## Comparing antimony-doped crystals by change in volume per atom and distance to the site's neighbours

What follows is a set of 15 antimony-doped crystals, with the change in volume per atom and distance to the site's neighbours of each worked out by calculation with LDA in CP2K 2026.2.

| crystal | crystal structure | defect | change in volume (%) | mean distance to neighbours (Å) |
|---|---|---|---|---|
| Mo2TeSe3 | P3m1 | Sb-doped, −1.5% biaxial strain in the (0001) plane, cell of 54 atoms | −0.45 | 2.7142 |
| Mo2TeSe2S | P3m1 | Sb-doped, +1.5% biaxial strain in the (0001) plane, cell of 24 atoms | −0.76 | 2.7581 |
| Si2Ge2SnC | P3m1 | Sb-doped, cell of 24 atoms | 2.01 | 2.5749 |
| Al3Ga4BAs4N4 | P3m1 | Sb-doped, cell of 32 atoms | 1.80 | 2.4837 |
| MoTeSe | P6_3mc | Sb-doped, +1% biaxial strain in the (0001) plane, cell of 24 atoms | −1.15 | 2.6987 |
| TiS2 | I4_1/amd | Sb-doped, cell of 24 atoms | 4.36 | 2.5567 |
| GeSn | P3m1 | Sb-doped, cell of 24 atoms | 0.99 | 2.7863 |
| SiGe6 | Cm | Sb-doped, cell of 28 atoms | 2.79 | 2.5996 |
| GaS | R-3m | Sb-doped, cell of 52 atoms | 1.29 | 2.5389 |
| SiC | P3m1 | Sb-doped, cell of 40 atoms | 2.31 | 2.0452 |
| TiSn3Se8 | P-3m1 | Sb-doped, cell of 36 atoms | 0.24 | 2.7390 |
| Si3SnO8 | P2/m | Sb-doped, cell of 48 atoms | 4.01 | 2.0641 |
| Sc2Ge2Te5 | P-3m1 | Sb-doped, cell of 36 atoms | −0.83 | 2.8257 |
| Si3Ge2 | Cm | Sb-doped, cell of 30 atoms | 1.65 | 2.5718 |
| Si7Ge3 | Cm | Sb-doped, cell of 30 atoms | 1.22 | 2.5596 |

Where the distance to the site's neighbours is larger, the change in volume per atom is usually smaller. One pair that breaks the pattern is Sb-doped SiGe6 and Sb-doped GaS. Although Sb-doped SiGe6 has a larger distance to the site's neighbours (2.5996 Å, compared with 2.5389 Å for Sb-doped GaS), its change in volume per atom is larger (2.79 %, compared with 1.29 %). No crystal in the table has a distance to the site's neighbours above that of Sb-doped Sc2Ge2Te5, which comes to 2.8257 Å, and none falls below that of Sb-doped SiC, at 2.0452 Å.